# Screening of point defects in crystals that contain oxygen by gap between filled and empty levels and maximum atomic spin moment

Here are 13 point defects in crystals that contain oxygen with their gap between filled and empty levels and maximum atomic spin moment. Every value was computed with PBE0, and the runs were done in the unnamed plane-wave code. Structural relaxation was done in a separate step with r2SCAN, ahead of these calculations.

| crystal | crystal structure | defect | gap between filled and empty levels (eV) | max. spin moment of an atom (μB) |
|---|---|---|---|---|
| InBO3 | R-3c | In vacancy, cell of 39 atoms | 0.00 | 0.2 |
| WMoO6 | P4cc | N-doped, cell of 32 atoms | 0.00 | 0.6 |
| MgZn5O6 | Cm | 6.67% Fe | 1.21 | 3.3 |
| YAlO3 | R32 | Al vacancy, cell of 39 atoms | 1.37 | 0.5 |
| GaCuW2O8 | P2 | 3.12% N | 1.38 | 0.7 |
| LiCoO2 | R-3m | Co vacancy, cell of 27 atoms | 1.40 | 0.3 |
| NaLaZr2O6 | Imm2 | Na-on-La antisite, cell of 40 atoms | 1.48 | 0.7 |
| ZrO2 | Pca2_1 | Zr vacancy, cell of 23 atoms | 1.88 | 0.9 |
| YScSi2O7 | C2 | Al-doped, cell of 33 atoms | 2.43 | 0.6 |
| B3BiO6 | C2 | Sn-doped, cell of 40 atoms | 2.65 | 0.1 |
| Li4Nb3Mn3Te2O16 | Cm | Li vacancy (site 2 of 4), cell of 27 atoms | 2.77 | 4.2 |
| ZrHf3O8 | I-42m | Hf vacancy (site 2 of 2), cell of 47 atoms | 2.95 | 0.8 |
| LuYTa2O8 | C2 | 6.25% N | 3.07 | 0.6 |

Sorting by maximum atomic spin moment leaves the gap between filled and empty levels without a clear pattern.